**Calculated lattice parameter a and density of crystals of space group Ccce**

Consider the following 15 crystals of space group Ccce. Their lattice parameter a and density were calculated using VASP at the PBEsol level, and the results are given in the table. The mean atomic mass listed here is fixed by the formula and is not part of the computed data.

```
crystal  a (Å)  density (g/cm³)  mean atomic mass (u)
ZnPb4    6.839            10.60                178.84
Ga4Pt    5.458             9.04                 94.79
PdPb4    6.710            11.56                187.04
PtSb4    6.346             9.17                136.42
CuSn4    6.287             7.66                107.68
IrSn4    6.364             9.74                133.41
PtSn4    6.429             9.48                133.98
AgSn4    6.566             7.77                116.54
AuPb4    6.902            12.07                205.15
AuSi4    5.591             6.43                 61.86
CuSi4    5.418             4.09                 35.18
Y2WO6    5.412             6.68                 50.85
NiSn4    6.252             7.97                106.71
GaSn4    6.445             7.04                108.91
PtPb4    6.675            12.60                204.78
```

Looking down the lattice parameter a column, the values run from 5.412 Å for Y2WO6 up to 6.902 Å for AuPb4. The mean atomic mass and the lattice parameter a broadly rise together: the crystals with a higher mean atomic mass are, for the most part, those with a larger lattice parameter a. This does not hold for every pair. Although the mean atomic mass of PtSb4 (136.42 u) is higher than that of AgSn4 (116.54 u), the lattice parameter a of PtSb4 is smaller: 6.346 Å against 6.566 Å. Of the crystals listed, 4 contain lead. Their mean lattice parameter a is 6.782 Å, against 6.052 Å for the others.